# Calculated surface energy, work function and density of states near the Fermi level of films that contain silicon

Calculated values of surface energy, work function and density of states near the Fermi level follow for 7 films that contain silicon. Method: PBEsol. Program: PySCF.

```
crystal        crystal structure    film  surface energy (J/m²)  work function (eV)  DOS within 0.2 eV of the Fermi level (states/eV per atom)
HfMoSi(100)                 Pnma  10.4 Å                  3.261               3.416                                                      0.627
SiC(10-10)             NiAs type   4.9 Å                  3.017               5.847                                                      0.164
NbSi2(0001)               P6_222   8.8 Å                  2.506               4.241                                                      0.747
TaWSi3Ge(010)               Amm2   9.2 Å                  2.322               4.573                                                      0.540
WSiGe(110)                  I4mm  11.5 Å                  2.208               4.488                                                      0.594
PdSi(010)                   Pnma   3.4 Å                  1.652               4.645                                                      0.468
IrRuSiGe(110)               P4mm  10.3 Å                  1.406               5.106                                                      0.503
```

Broadly, as the work function rises here, the density of states near the Fermi level falls. NbSi2(0001) and HfMoSi(100) are an exception. The work function of NbSi2(0001), 4.241 eV, exceeds that of HfMoSi(100), 3.416 eV, yet the density of states near the Fermi level of NbSi2(0001) is higher: 0.747 states/eV per atom against 0.627 states/eV per atom. At the top of the range in density of states near the Fermi level stands NbSi2(0001), with 0.747 states/eV per atom. At the bottom stands SiC(10-10), with 0.164 states/eV per atom.